### Calculated band gap, density and volume per atom of crystals that contain zinc

For 16 crystals that contain zinc, the band gap, density and volume per atom were calculated with PBE+D3(BJ) in GPAW. The results follow. The mean atomic mass follows directly from each formula and is not a calculated quantity.

| crystal | structure | band gap (eV) | mean atomic mass (u) | density (g/cm³) | volume per atom (Å³) |
|---|---|---|---|---|---|
| ZnCdC2O6 | R-3 | 3.245 | 29.78 | 4.7 | 10.6 |
| Zn4SiSnO8 | F-43m | 1.353 | 38.31 | 5.9 | 10.8 |
| Zn2C | antifluorite | 0.000 | 47.59 | 7.0 | 11.3 |
| ZnO | P4_2/mnm | 0.786 | 40.69 | 5.4 | 12.6 |
| ZnAg | CsCl type | 0.000 | 86.62 | 9.4 | 15.2 |
| Zn2SeS | P-4m2 | 1.646 | 60.45 | 4.8 | 20.9 |
| Zn2PBr | P3m1 | 0.000 | 60.41 | 4.3 | 23.4 |
| Zn2TeS | R3m | 0.369 | 72.60 | 5.1 | 23.5 |
| Na2ZnSiSe4 | P-3m1 | 0.000 | 56.92 | 3.9 | 24.1 |
| MgZnSe2 | P3m1 | 1.770 | 61.91 | 4.2 | 24.2 |
| ZnCdSe2 | P3m1 | 0.734 | 83.93 | 5.5 | 25.4 |
| Zn2Sb2Te5 | P-3m1 | 0.000 | 112.48 | 6.9 | 27.2 |
| ZnTe | wurtzite | 1.363 | 96.49 | 5.7 | 28.0 |
| ZnPbSe2 | R3m | 0.616 | 107.63 | 6.4 | 28.1 |
| Zn2HgTe3 | P6_3mc | 0.348 | 119.02 | 6.5 | 30.2 |
| ZnHgSbI | P3m1 | 0.000 | 128.66 | 6.4 | 33.3 |

Where the mean atomic mass is higher, the volume per atom is mostly larger too. The trend does not hold for ZnAg against Na2ZnSiSe4. Although ZnAg has a higher mean atomic mass, 86.62 u compared with 56.92 u, its volume per atom of 15.2 Å³ is smaller than the 24.1 Å³ of Na2ZnSiSe4. ZnHgSbI shows the largest volume per atom of the set, 33.3 Å³, and ZnCdC2O6 the smallest, 10.6 Å³.